**Band gaps of crystals of space group P-1: calculated values**

I ran LAK calculations in VASP 6.6.1 for 11 crystals of space group P-1, and the table gives their band gaps. For the structures, I used the result of a relaxation with r2SCAN done before these runs. The mean atomic mass column is derived from the formulas, not from the calculations.

| crystal | band gap (eV) | mean atomic mass (u) |
|---|---|---|
| ZrTa8Nb | 0.00 | 163.2 |
| WSnTe2Se2 | 0.00 | 119.3 |
| HfTiTa4Nb2C8 | 0.00 | 77.0 |
| TaNbW2Si8 | 0.00 | 72.2 |
| HfTiTaRuO8 | 0.25 | 53.0 |
| AlCu | 0.00 | 45.3 |
| SrGe2O5 | 3.41 | 39.1 |
| ZnGe2O5 | 3.06 | 36.3 |
| NaSb3H2O9 | 2.55 | 35.6 |
| NaAs3H2O9 | 3.83 | 26.3 |
| NaP3H2O9 | 6.48 | 17.5 |

Along NaP3H2O9 6.48 eV, NaAs3H2O9 3.83 eV, NaSb3H2O9 2.55 eV, where one element moves down its group, the band gap falls step by step. Where the mean atomic mass is higher, the band gap is mostly smaller. SrGe2O5 does not follow this: its mean atomic mass is higher than that of NaSb3H2O9 (39.1 u against 35.6 u), yet its band gap is larger (3.41 eV against 2.55 eV). I split the table into the 3 crystals that contain sodium and the others. The mean band gap is 4.29 eV in the first group and 0.84 eV in the second.